Crystals that contain tantalum: calculated effective hole mass and formation energy

For 14 crystals that contain tantalum, the effective hole mass and formation energy listed here were calculated with PBEsol, using VASP 6.6.1. As for the mean atomic mass, it follows from the formula and involves no calculation.

```
crystal,structure,mean atomic mass (u),hole mass (mₑ),formation energy (eV/atom)
LaHf2TaO8,I-4,67.07,2.192,-3.40
LuYTa2O8,C2,62.81,1.828,-3.34
Y2TaNbO8,Immm,48.30,2.270,-3.18
Ta3NbAl4O16,Immm,41.65,1.640,-2.96
Mg4Ta2O9,P3c1,40.21,1.523,-2.91
Li4Ta3NbO12,R3,42.78,3.823,-2.76
KLiTaNbO6,R3,41.59,1.566,-2.67
Ta3NbGa4O16,I-42m,48.78,1.281,-2.45
TaNbGa2O8,I-42d,45.11,1.258,-2.42
LaTaPb2O6,Fm-3m,83.03,0.520,-2.24
Ta2BiPS4O4,Cm,66.17,1.571,-1.40
TaNb5N10,Cm,49.10,0.545,-1.05
TaNbCu6S8,P-42m,56.98,0.755,-0.63
TaAu3Te2Se2,Cmm2,148.13,0.295,-0.24
```

Broadly, the formation energy and the effective hole mass move in opposite directions, with some exceptions. One exception is Li4Ta3NbO12: its formation energy is higher than that of LuYTa2O8 (−2.76 eV/atom against −3.34 eV/atom), yet its effective hole mass, 3.823 mₑ, is larger than that of LuYTa2O8, 1.828 mₑ. Another counterexample involves Ta2BiPS4O4 and Ta3NbGa4O16. The formation energy of Ta2BiPS4O4 is higher, at −1.40 eV/atom against −2.45 eV/atom for Ta3NbGa4O16, whereas its effective hole mass, 1.571 mₑ, is larger than that of Ta3NbGa4O16, 1.281 mₑ. Among the 11 crystals that contain oxygen, the mean effective hole mass is 1.770 mₑ, compared with 0.532 mₑ for the remaining ones.